I calculated the band gaps of 10 crystals of space group Cm with LDA. The program used was VASP. The results are collected in the table. The calculations did not produce the mean atomic mass. It was worked out from the formula.

\begin{tabular}{lrr}
\hline
crystal & band gap (eV) & mean atomic mass (u) \\
\hline
Pb2TeS & 0.5 & 144 \\
Al3InSb4 & 0.9 & 85 \\
RbBr & 4.0 & 83 \\
CsMgBiO3 & 2.6 & 69 \\
Zn4Se3S & 1.4 & 66 \\
GaInP2 & 1.1 & 62 \\
SrO & 3.4 & 52 \\
BAs & 0.0 & 43 \\
TiSi16 & 0.0 & 29 \\
YAl7N8 & 3.4 & 24 \\
\hline
\end{tabular}

The mean atomic mass does not show a clear connection to the band gap here.